Table of crystals that contain silicon with their volume per atom and maximum zone-centre phonon frequency without LO shift

Here we compare 10 crystals that contain silicon by their volume per atom and maximum zone-centre phonon frequency without LO shift. All values come from calculations with CHGNet 0.3.0 in the chgnet package.

| crystal | structure | volume per atom (Å³) | max. phonon at Γ, no LO shift (cm⁻¹) |
|---|---|---|---|
| Si3Sn | P3m1 | 23.814 | 344 |
| Si7Sn | I-42m | 22.197 | 383 |
| Cs2SiF6 | Fm-3m | 20.357 | 678 |
| ThPt2Si2 | P4/nmm | 18.084 | 301 |
| Si7C | I-42m | 17.250 | 553 |
| HfSi2 | Fddd | 16.469 | 281 |
| WSiO5 | I4mm | 15.067 | 1198 |
| RuSi | P2_13 | 13.131 | 233 |
| NiSi2 | fluorite | 13.094 | 56 |
| ZrSiO4 | Cmmm | 10.538 | 864 |

In this table, the volume per atom and the maximum zone-centre phonon frequency without LO shift show no clear relation. The smallest volume per atom belongs to ZrSiO4 (10.538 Å³), the largest volume per atom to Si3Sn (23.814 Å³).